Calculated values of mean nearest-neighbour distance, formation energy and density across crystals that contain sulfur

For 11 crystals that contain sulfur, we report the mean nearest-neighbour distance, formation energy and density as obtained from calculations with PET-OMat-S, run in UPET. The column with the mean atomic mass is taken from the formula of each crystal rather than from the calculations.

```
crystal      structure  mean nearest-neighbour distance (Å)  formation energy (eV/atom)  density (g/cm³)  mean atomic mass (u)
Cu2SeS            R-3m                               2.4702                     -0.0690            6.339                 59.53
GaInS3              Cm                               2.3146                     -0.5973            3.692                 56.14
ZnPbS2            P3m1                               2.4902                     -0.5320            5.165                 84.17
Pb4TeSe2S          R3m                               3.0957                     -0.5153            7.793                143.30
Sn3PbTeSe2S       Pmmm                               3.0100                     -0.4162            6.343                110.12
Cd2HgS3         Cmc2_1                               2.5745                     -0.4715            5.458                 86.93
Zn2SeS          Pmn2_1                               2.3902                     -0.7536            4.589                 60.45
Mg4Se3S          P-6m2                               2.5928                     -1.2512            3.133                 45.77
Li8SeS3          Pm-3m                               2.4912                     -1.3340            1.989                 19.22
Co2Sb2PS            Pm                               2.3436                     -0.3090            6.917                 70.74
TaCu3Se2S2        Cmm2                               2.3648                     -0.5777            5.560                 74.21
```

A higher formation energy mostly goes together with a higher density in this set, with some exceptions. Set against Pb4TeSe2S, Cu2SeS breaks the pattern: with -0.0690 eV/atom its formation energy is higher than the -0.5153 eV/atom of Pb4TeSe2S, but with 6.339 g/cm³ its density is lower than the 7.793 g/cm³ of Pb4TeSe2S.

The mean density is 6.434 g/cm³ among the 3 crystals that contain lead and 4.710 g/cm³ among the rest. The density is highest for Pb4TeSe2S, with 7.793 g/cm³, and lowest for Li8SeS3, with 1.989 g/cm³.